## Results for crystals of two elements: minimum direct gap, mean nearest-neighbour distance and density

Here we have 14 crystals of two elements. Their minimum direct gap, mean nearest-neighbour distance and density were computed with r2SCAN, using GPAW 26.7.0. The formula alone gives the mean atomic mass, so that column does not depend on the calculations.

```
crystal	minimum direct gap (eV)	mean nearest-neighbour distance (Å)	mean atomic mass (u)	density (g/cm³)
PbS (rock salt)	0.635	2.984	120	7.5
SiGe9 (Imm2)	0.679	2.437	68	5.0
SiGe5 (P3m1)	0.689	2.429	65	4.8
SiGe (Pmma)	0.814	2.390	50	3.9
BBr3 (P6_3/m)	0.891	2.370	63	3.5
PbS2 (I4/mcm)	1.009	2.419	90	6.3
Si5Ge (Imm2)	1.258	2.364	36	2.9
Mg3P2 (Pn-3m)	1.535	2.595	27	2.1
CuBr (rock salt)	1.767	2.683	72	6.2
CsO (Immm)	2.204	2.225	74	4.7
SiC5 (P3m1)	3.640	1.588	15	3.4
LiI (wurtzite)	5.042	2.785	67	3.3
HfO2 (P4_2/nmc)	5.285	2.065	70	10.5
CaCl2 (fluorite)	5.367	2.901	37	2.5
```

Looking at the density, HfO2 sits at the top with 10.5 g/cm³, while Mg3P2 is at the bottom with 2.1 g/cm³. The mean atomic mass and the density tend to go up together: where the mean atomic mass is higher, the density is mostly higher as well. The tendency does not hold for LiI and SiGe. The mean atomic mass is 67 u for LiI and 50 u for SiGe, while the density is 3.3 g/cm³ and 3.9 g/cm³ respectively, so the density of LiI is lower. The volume per atom is 33.3 Å³ for LiI and 21.5 Å³ for SiGe. This extra room is what makes LiI the less dense crystal, despite its heavier atoms. The same thing happens with CaCl2 and SiC5. Here CaCl2 has the higher mean atomic mass, 37 u against 15 u, yet its density is lower: 2.5 g/cm³ for CaCl2 and 3.4 g/cm³ for SiC5. Why is CaCl2 less dense than SiC5 when its atoms are heavier? Each atom takes up more room (25.0 Å³ against 7.2 Å³), and that explains it.